Calculated band gaps for crystals of space group Pmm2 that contain phosphorus

For this part of the report we calculated the band gaps of 11 crystals of space group Pmm2 that contain phosphorus using SCAN in VASP 6.6.1, and the results are collected in the table. For the crystal structures we relied on a previous relaxation done with r2SCAN. We did not need any calculation for the mean atomic mass, because it comes straight from the formula.

```
crystal,mean atomic mass (u),band gap (eV)
TaNb3P4,72.9,0.0
Al4As3P,45.5,1.6
Al3InAsP3,45.5,1.7
Al4Sb3P,63.0,0.9
ZrHfW2P4,95.2,0.0
AlGaIn2SbP3,67.6,0.5
Nb4AsP3,67.4,0.0
Al3BAsP3,32.4,1.1
In4Sb3P,106.9,0.0
Ga4As3P,66.8,1.0
Ta2WMoP4,95.7,0.0
```

For the 5 crystals in the table that contain aluminium, the mean band gap comes to 1.2 eV. For all the others it is 0.2 eV. In general, the mean atomic mass goes down as the band gap goes up, although not in every case. Al3InAsP3 and Al3BAsP3 depart from this pattern. The band gap is larger for Al3InAsP3 (1.7 eV) than for Al3BAsP3 (1.1 eV), yet the mean atomic mass of Al3InAsP3, at 45.5 u, is higher than the 32.4 u found for Al3BAsP3.